Below, 7 crystals of space group P-3m1 with their elastic constant C33, elastic constant C12 and longitudinal speed of sound, each value calculated at the PET-OMat-S level in UPET.

| crystal | C33 (GPa) | C12 (GPa) | longitudinal speed of sound (km/s) |
|---|---|---|---|
| LiCrTe2 | 92 | 22 | 3.98 |
| SrAg2S2 | 87 | 41 | 3.98 |
| Ga3Ag2 | 94 | 58 | 3.24 |
| Sc2AlN3 | 449 | 120 | 9.65 |
| Al6Co3AgPt2 | 259 | 120 | 4.94 |
| Ni2RuSi6 | 233 | 131 | 6.16 |
| CoRh | 403 | 138 | 5.91 |

Crystals with a higher elastic constant C33 tend to have a higher longitudinal speed of sound as well, though not without exceptions. The tendency breaks for Ga3Ag2 and SrAg2S2. Although the elastic constant C33 of Ga3Ag2 (94 GPa) is higher than that of SrAg2S2 (87 GPa), the longitudinal speed of sound of Ga3Ag2 (3.24 km/s) is lower than that of SrAg2S2 (3.98 km/s).

The 3 crystals that contain silver have a mean longitudinal speed of sound of 4.05 km/s, the rest a mean of 6.42 km/s. The highest longitudinal speed of sound in the table belongs to Sc2AlN3 (9.65 km/s), the lowest to Ga3Ag2 (3.24 km/s).